For 12 crystals of space group P4/mmm, the table gives the volume per atom, elastic constant C11, formation energy and density of states near the Fermi level as calculated with LDA. The calculations were run in GPAW 26.7.0. LDA usually gives volumes slightly smaller than measured, and so densities slightly too high.

<table>
<tr><th>crystal</th><th>volume per atom (Å³)</th><th>C11 (GPa)</th><th>formation energy (eV/atom)</th><th>DOS within 0.2 eV of the Fermi level (states/eV per atom)</th></tr>
<tr><td>Al2CoIr</td><td>12.086</td><td>372</td><td>-0.80</td><td>0.4</td></tr>
<tr><td>Hg2Pd</td><td>20.900</td><td>161</td><td>-0.21</td><td>0.4</td></tr>
<tr><td>NbIr</td><td>15.204</td><td>487</td><td>-0.53</td><td>0.8</td></tr>
<tr><td>TaNbC2</td><td>10.731</td><td>668</td><td>-0.68</td><td>0.3</td></tr>
<tr><td>TiTaCN</td><td>9.995</td><td>624</td><td>-1.37</td><td>0.4</td></tr>
<tr><td>NiCu2Ag</td><td>11.980</td><td>230</td><td>0.12</td><td>0.5</td></tr>
<tr><td>Al2CoCu</td><td>11.711</td><td>249</td><td>-0.46</td><td>0.5</td></tr>
<tr><td>NiCu2Hg</td><td>12.721</td><td>226</td><td>0.06</td><td>0.3</td></tr>
<tr><td>Al2CoRu</td><td>12.021</td><td>335</td><td>-0.63</td><td>0.6</td></tr>
<tr><td>ZrTaCN</td><td>11.098</td><td>593</td><td>-1.38</td><td>0.3</td></tr>
<tr><td>Al2CuRh</td><td>12.761</td><td>241</td><td>-0.66</td><td>0.3</td></tr>
<tr><td>NbRhIr2</td><td>14.192</td><td>556</td><td>-0.60</td><td>0.4</td></tr>
</table>

Of the crystals in the table, TaNbC2 has the highest elastic constant C11, at 668 GPa, and Hg2Pd has the lowest, at 161 GPa. As a general tendency, the formation energy and the elastic constant C11 move in opposite directions: crystals whose formation energy is higher usually have a lower elastic constant C11. Al2CuRh and NbIr are one counterexample. The formation energy of NbIr (-0.53 eV/atom) is higher than that of Al2CuRh (-0.66 eV/atom), but the elastic constant C11 of NbIr (487 GPa) is higher than that of Al2CuRh (241 GPa). If only the 3 crystals that contain tantalum are considered, the mean elastic constant C11 is 628 GPa. The remaining crystals give a mean of 317 GPa.